Calculations with PET-OMat-S, carried out in UPET 0.3.1, provide the volumes per atom of the 6 crystals that contain barium listed in the table below. Whereas the other quantities were calculated, the mean atomic mass is fixed by the chemical formula.

| crystal | structure | mean atomic mass (u) | volume per atom (Å³) |
|---|---|---|---|
| BaAlSiH | P3m1 | 48.35 | 21.289 |
| BaTi2SnS6 | P4/mmm | 54.41 | 22.054 |
| Ba2ZrRuO6 | P4/mmm | 56.29 | 14.275 |
| Ba2Zr2Hf3O12 | R-3 | 62.35 | 14.436 |
| Ba2CuO3 | Immm | 64.37 | 17.629 |
| BaI2 | P-62m | 130.38 | 43.599 |

Of the crystals in the table, BaI2 has the largest volume per atom (43.599 Å³) and Ba2ZrRuO6 the smallest (14.275 Å³). There is no evident relation in this table between the mean atomic mass of a crystal and its volume per atom. A mean volume per atom of 15.447 Å³ is found for the 3 crystals that contain oxygen, compared with 28.981 Å³ for the rest of the table.